We calculated the maximum instantaneous d-shell moment, maximum lasting d-shell moment and Sommerfeld coefficient of 18 crystals of four elements with PBEsol+DMFT, using w2dynamics 1.1.5 on the bands of Quantum ESPRESSO 7.5, and collected the results in the table below. The geometries come from an earlier relaxation with r2SCAN. The DMFT results are for the paramagnetic state at 600 K. Unlike the other columns, the mean atomic mass is simply worked out from the formula.

```
crystal     structure  max. instantaneous moment of a d shell (μB)  max. lasting moment of a d shell (μB)  Sommerfeld coefficient γ (mJ/(K²·mol of atoms))  mean atomic mass (u)
BaSr2V3O9       P-3m1                                        1.585                                  0.418                                            1.366                    41
Ga3WMo2O12       C2/m                                        1.579                                  0.327                                            1.663                    43
Ti2Ta2VN5       P-6m2                                        1.691                                  0.203                                            1.623                    58
Mg2CrMoN4       P-6m2                                        1.873                                  0.152                                            0.277                    32
Zr2Ta2VN5       P-6m2                                        1.698                                  0.127                                            1.092                    67
Li4AlGaRh2      P-4m2                                        1.066                                  0.032                                            0.785                    41
TiTaV2Ge2        P4mm                                        1.821                                  0.116                                            1.322                    79
SrCaRu2O6      P4/mmm                                        1.777                                  1.054                                            6.927                    43
Nb6AlSnC2       Fm-3m                                        1.732                                  0.238                                            4.703                    73
V2Co4Si3Ge       Amm2                                        2.348                                  1.379                                            4.452                    49
Sr2NiCuSb2      P-6m2                                        0.937                                  0.304                                            2.559                    90
Ta2RuCN2           Pm                                        1.577                                  0.186                                            1.522                    84
TiTaAlC        P6_3mc                                        1.554                                  0.091                                            0.736                    67
VWSi2Ge2         Amm2                                        1.840                                  0.219                                            0.939                    73
TiTaSi3Ge          C2                                        1.625                                  0.064                                            0.640                    64
TiNbSi3Ge          C2                                        1.715                                  0.037                                            0.676                    50
TaNbSi2C4        P3m1                                        1.620                                  0.087                                            0.893                    47
TaAlMoC        P6_3mc                                        1.747                                  0.083                                            1.038                    79
```

- The Sommerfeld coefficient is largest for SrCaRu2O6 (6.927 mJ/(K²·mol of atoms)) and smallest for Mg2CrMoN4 (0.277 mJ/(K²·mol of atoms)).
- There is a tendency for a larger maximum lasting d-shell moment to come with a larger Sommerfeld coefficient, with some exceptions.
- For Mg2CrMoN4 against TaAlMoC it works the other way: the larger maximum lasting d-shell moment belongs to Mg2CrMoN4 (0.152 μB against 0.083 μB), but the Sommerfeld coefficient of Mg2CrMoN4 is smaller (0.277 mJ/(K²·mol of atoms) against 1.038 mJ/(K²·mol of atoms)).
- Among the 3 crystals that contain strontium, the mean Sommerfeld coefficient comes to 3.617 mJ/(K²·mol of atoms). The other crystals reach a mean of 1.491 mJ/(K²·mol of atoms).

Calculations of this kind do not show whether all of these crystals can be made, and some of them exist only on paper.